We calculated the maximum atomic spin moment and maximum gap near the Fermi level for 6 point defects in crystals that contain selenium using PBEsol in CP2K 2026.2, and the results are gathered in the table. Be aware that the structures were not relaxed with the same method. The relaxation was done earlier with PBE.

| crystal | crystal structure | defect | max. spin moment of an atom (μB) | max. gap near the Fermi level (eV) |
|---|---|---|---|---|
| NaCrSeS | R3m | Na vacancy, cell of 27 atoms | 3.302 | 0.83 |
| BaLi4Se2I2 | P4/mmm | Bi-doped, cell of 36 atoms | 0.823 | 0.34 |
| TaCu3Se4 | P-43m | Cu-on-Ta antisite, cell of 32 atoms | 0.290 | 1.09 |
| SnSe2 | I-42d | As-doped, cell of 30 atoms | 0.797 | 0.52 |
| Ga4In2SeS5 | – | Zn-doped, sheet, cell of 36 atoms | 0.299 | 1.02 |
| KNaLi2Se2 | P4mm | 12.5% P, +1% biaxial strain in the (001) plane | 0.702 | 1.42 |

Looking down the table, you will see that a smaller maximum atomic spin moment mostly comes with a larger maximum gap near the Fermi level, although not in every case. There are exceptions, the Na vacancy in NaCrSeS among them. Its maximum gap near the Fermi level (0.83 eV) is larger than that of Bi-doped BaLi4Se2I2 (0.34 eV), while its maximum atomic spin moment (3.302 μB) is larger than that of Bi-doped BaLi4Se2I2 (0.823 μB). The largest maximum atomic spin moment in the table belongs to the Na vacancy in NaCrSeS, at 3.302 μB. At the other end, the Cu-on-Ta antisite in TaCu3Se4 has the smallest maximum atomic spin moment, at 0.290 μB.